Each of the 9 crystals of space group P2/m that contain nitrogen below is given with its Young's modulus, lattice parameter a, lattice parameter b and maximum zone-centre phonon frequency without LO shift. These were calculated with PET-OMat-S in UPET.

```
crystal	Young's modulus (GPa)	a (Å)	b (Å)	max. phonon at Γ, no LO shift (cm⁻¹)
Ta3WN4	521.77	4.9961	2.89	574.13
HfCr2AlN4	399.90	5.0541	3.04	681.18
HfTi2VN4	369.25	5.2430	3.06	625.25
TiNbN2	312.03	5.3984	3.06	571.79
TiNb2N3	256.32	5.4046	3.09	546.59
Li4ScNbN4	251.57	5.4587	3.21	655.52
Li4LaNbN4	182.45	5.4961	3.35	631.52
Hf5TaN6	325.57	5.5362	3.19	530.89
Zr6HfRuN8	326.25	5.5656	3.25	554.39
```

In general, the larger the lattice parameter b, the lower the Young's modulus. This does not hold for Zr6HfRuN8 and TiNb2N3. Zr6HfRuN8 has the larger lattice parameter b of the two, 3.25 Å against 3.09 Å. Its Young's modulus of 326.25 GPa is higher than the 256.32 GPa of TiNb2N3.